Calculated mean nearest-neighbour distance, lattice parameter c and density of crystals of space group P-31m

Calculated mean nearest-neighbour distance, lattice parameter c and density for 8 crystals of space group P-31m. Method: SevenNet-l3i5+D3(BJ). Code: SevenNet 0.13.0. Not computed: mean atomic mass. It is fixed by the formula.

| crystal | mean nearest-neighbour distance (Å) | c (Å) | mean atomic mass (u) | density (g/cm³) |
|---|---|---|---|---|
| CdAs2O6 | 1.911 | 4.91 | 39.8 | 5.8 |
| HgAs2O6 | 1.920 | 5.04 | 49.6 | 7.0 |
| Li2HfF6 | 2.017 | 4.64 | 34.0 | 5.1 |
| Li2ZrF6 | 2.026 | 4.69 | 24.3 | 3.6 |
| HgSb2O6 | 2.059 | 4.94 | 60.0 | 7.3 |
| Pt2SnS6 | 2.428 | 5.41 | 77.9 | 6.6 |
| InSiTe3 | 2.574 | 7.16 | 105.1 | 5.7 |
| ZrHf2Se6 | 2.673 | 6.13 | 102.4 | 6.9 |

For lattice parameter c, InSiTe3 is at the top with 7.16 Å and Li2HfF6 at the bottom with 4.64 Å. Most crystals here follow one pattern. The larger the lattice parameter c, the higher the mean atomic mass. A few break it. HgAs2O6 is an exception with respect to HgSb2O6. Its lattice parameter c is larger (5.04 Å against 4.94 Å), but its mean atomic mass is lower (49.6 u against 60.0 u).